Each of the 10 crystals of space group C2/c in the table was calculated with MACE-MPA-0 using MACE 0.3.16, and the columns give their bulk modulus, mean nearest-neighbour distance and Young's modulus.

| crystal | bulk modulus (GPa) | mean nearest-neighbour distance (Å) | Young's modulus (GPa) |
|---|---|---|---|
| SrC2 | 54 | 1.758 | 50.9 |
| ScGaO3 | 111 | 1.882 | 112.8 |
| Cu2GeO2 | 57 | 1.920 | 60.9 |
| Fe4B3 | 223 | 1.962 | 342.6 |
| Co4B3 | 235 | 1.964 | 274.2 |
| Na2LiAgO2 | 42 | 2.129 | 28.6 |
| CaAg2O2 | 37 | 2.135 | 29.7 |
| LaScO3 | 140 | 2.155 | 186.0 |
| TaP4 | 118 | 2.261 | 136.1 |
| PtP2 | 159 | 2.264 | 214.6 |

On the whole, the Young's modulus is higher where the bulk modulus is higher. Co4B3 and Fe4B3 show that the rule can fail. The bulk modulus is higher for Co4B3 (235 GPa) than for Fe4B3 (223 GPa), whereas the Young's modulus is lower for Co4B3 (274.2 GPa) than for Fe4B3 (342.6 GPa).

Of the crystals listed, Co4B3 has the highest bulk modulus, 235 GPa, and CaAg2O2 the lowest, 37 GPa. The mean bulk modulus is 77 GPa for the 5 crystals that contain oxygen and 158 GPa for all other crystals in the table.